## Table of mean nearest-neighbour distance and surface energy for films with (100) faces

The following data cover 10 films with (100) faces. For each, the table gives the mean nearest-neighbour distance and surface energy, calculated with SevenNet-l3i5 in SevenNet 0.13.0.

| crystal | crystal structure | film | mean nearest-neighbour distance (Å) | surface energy (J/m²) |
|---|---|---|---|---|
| GaSb(100) | I-4m2 | 5.5 Å | 2.9114 | 0.147 |
| Pb3O4(100) | Pbam | 10.2 Å | 2.2519 | 0.233 |
| Mg5Te2S3(100) | I-4m2 | 8.6 Å | 2.5142 | 0.405 |
| CrCuF4(100) | Cmmm | 6.8 Å | 2.0033 | 0.583 |
| FeAs2(100) | Pnnm | 5.2 Å | 2.3644 | 0.750 |
| ZrO2(100) | Pca2_1 | 7.9 Å | 2.0322 | 1.032 |
| SnO2(100) | rutile | 4.8 Å | 2.0318 | 1.083 |
| HfO2(100) | Pca2_1 | 7.8 Å | 2.0026 | 1.088 |
| RhO2(100) | rutile | 6.7 Å | 1.9394 | 1.483 |
| IrO2(100) | rutile | 6.7 Å | 1.9573 | 1.756 |

The largest mean nearest-neighbour distance in the table belongs to GaSb(100) (2.9114 Å). The smallest mean nearest-neighbour distance belongs to RhO2(100) (1.9394 Å). As a rule, crystals with a higher surface energy have a smaller mean nearest-neighbour distance, though the tendency is not strict. Compare ZrO2(100) with CrCuF4(100): the surface energy of ZrO2(100) is higher (1.032 J/m² against 0.583 J/m²), while its mean nearest-neighbour distance is larger (2.0322 Å against 2.0033 Å). This runs against the tendency.